# Computed values of distance to the site's neighbours, substitution energy and change in volume per atom for point defects in crystals that contain silicon

The table below lists the distance to the site's neighbours, substitution energy and change in volume per atom of 10 point defects in crystals that contain silicon, all calculated with PBEsol in the unnamed code.

```
crystal     crystal structure                      defect  mean distance to neighbours (Å)  substitution energy (eV)  change in volume (%)
Co3PdSi4                   R3  Ru-doped, cell of 32 atoms                             2.62                    -0.250                  1.25
Al7Si                  P4/mmm  Cd-doped, cell of 64 atoms                             2.88                     0.238                  0.84
RuSi                    P2_13  Tc-doped, cell of 32 atoms                             2.69                     0.320                  0.20
Ti2NiPtSi2             Pmn2_1  Pd-doped, cell of 24 atoms                             2.69                     0.528                 -0.12
Pt2Si                  I4/mmm  Mn-doped, cell of 24 atoms                             2.63                     0.881                 -1.66
TiTa2Si2               P4/mbm  Al-doped, cell of 30 atoms                             2.62                     1.106                  0.63
Si4GeC2                   R3m  Sn-doped, cell of 42 atoms                             2.51                     1.432                  0.87
MgSiN2                   P3m1   S-doped, cell of 36 atoms                             2.31                     2.043                  5.03
Mg2SiO4                 P-3m1   B-doped, cell of 42 atoms                             1.50                     3.854                 -1.50
Si3N4                  P6_3/m  Cd-doped, cell of 42 atoms                             2.07                     8.327                  3.45
```

The distance to the site's neighbours ranges from 1.50 Å for B-doped Mg2SiO4 up to 2.88 Å for Cd-doped Al7Si. As a rule, though not without exceptions, the crystals whose substitution energy is higher have a smaller distance to the site's neighbours. Not every pair follows this pattern. Compare Pd-doped Ti2NiPtSi2 and Ru-doped Co3PdSi4: Pd-doped Ti2NiPtSi2 has the higher substitution energy, 0.528 eV to -0.250 eV, and still its distance to the site's neighbours, 2.69 Å, is larger than the 2.62 Å of Ru-doped Co3PdSi4. The defects are taken as neutral. Their energies are given for atoms exchanged with the pure elements.